Worked example: density, volume per atom and band gap of crystals that contain oxygen

We start from a table of 12 crystals that contain oxygen. The columns give the density, volume per atom and band gap, which were obtained from r2SCAN-L calculations run in VASP. One column is different: the mean atomic mass is simply taken from the formula of each crystal.

| crystal | structure | mean atomic mass (u) | density (g/cm³) | volume per atom (Å³) | band gap (eV) |
|---|---|---|---|---|---|
| Ba2TiTaO6 | Fm-3m | 60 | 7.5 | 13.35 | 0.0 |
| CoNiO2 | R-3m | 37 | 6.5 | 9.56 | 0.0 |
| NiPdO2 | R-3m | 49 | 7.6 | 10.76 | 0.0 |
| TaO | rock salt | 98 | 14.5 | 11.31 | 0.0 |
| MgCuO2 | P4/mmm | 30 | 5.4 | 9.28 | 0.0 |
| GeO2 | rutile | 35 | 6.1 | 9.47 | 1.8 |
| TiSnO4 | I4_1md | 38 | 5.6 | 11.39 | 1.9 |
| SiGeSn2O8 | I-4m2 | 39 | 5.8 | 11.12 | 2.0 |
| SrSnO3 | R-3c | 51 | 6.3 | 13.42 | 2.1 |
| ScNbO4 | P2/c | 34 | 4.8 | 11.69 | 3.6 |
| SrZrO3 | R-3c | 45 | 5.4 | 14.00 | 3.9 |
| Lu2Si2O7 | C2/m | 47 | 6.2 | 12.62 | 4.9 |

Reading down the density column, TaO has the highest value at 14.5 g/cm³, and ScNbO4 has the lowest at 4.8 g/cm³. As a rule, density and mean atomic mass move together in this table. A higher density tends to come with a higher mean atomic mass, though not in every case. An exception appears with GeO2 and SrZrO3. Although GeO2 has the higher density (6.1 g/cm³ against 5.4 g/cm³), its mean atomic mass of 35 u is lower than the 45 u of SrZrO3. With a volume per atom of 14.00 Å³ against 9.47 Å³ for GeO2, the roomier structure of SrZrO3 makes it the less dense crystal, even though its atoms are heavier. A further exception is found with CoNiO2 and SiGeSn2O8. Of the two, CoNiO2 has the higher density, 6.5 g/cm³ compared with 5.8 g/cm³ for SiGeSn2O8, but its mean atomic mass is lower, at 37 u against 39 u. Why is SiGeSn2O8 less dense than CoNiO2 when its atoms are heavier? Its volume per atom of 11.12 Å³ is enough larger than the 9.56 Å³ of CoNiO2 to outweigh the extra mass.